The table lists the bulk modulus, minimum optical phonon frequency and transverse speed of sound of 14 crystals of space group P4/mmm that contain ruthenium, calculated with SevenNet-0 in SevenNet.

| crystal | bulk modulus (GPa) | min. optical phonon at Γ (cm⁻¹) | transverse speed of sound (km/s) |
|---|---|---|---|
| MnAl2Ru | 104.7 | 108.0 | 2.968 |
| Ba2RuSnO6 | 137.6 | 81.9 | 3.154 |
| BaSrRu2O6 | 141.6 | 61.4 | 2.788 |
| Ba2ZrRuO6 | 149.2 | 74.6 | 3.363 |
| Al2PdRu | 173.5 | 94.4 | 2.524 |
| Ti2CuRu | 175.7 | 37.4 | 2.020 |
| Al4Ni3Ru | 178.7 | 95.6 | 2.530 |
| CoRuSi2 | 206.3 | 59.7 | 2.394 |
| Ti2Ta2NbRu5 | 229.0 | 33.6 | 1.702 |
| HfNbRu2Mo4 | 230.8 | 20.8 | 1.404 |
| TiNb3Ru4 | 230.9 | 51.2 | 1.582 |
| NiPt2Ru | 239.3 | 37.2 | 2.150 |
| TaAlRu2 | 250.1 | 79.8 | 2.229 |
| TaRhRu2 | 271.8 | 30.3 | 1.721 |

In most pairs of crystals, the one with the higher minimum optical phonon frequency also has the higher transverse speed of sound. Al4Ni3Ru breaks the pattern relative to Ba2ZrRuO6. Its minimum optical phonon frequency is higher (95.6 cm⁻¹ against 74.6 cm⁻¹), and still its transverse speed of sound is lower (2.530 km/s against 3.363 km/s). Of all entries, MnAl2Ru reaches the highest minimum optical phonon frequency (108.0 cm⁻¹), while HfNbRu2Mo4 stays at the lowest (20.8 cm⁻¹).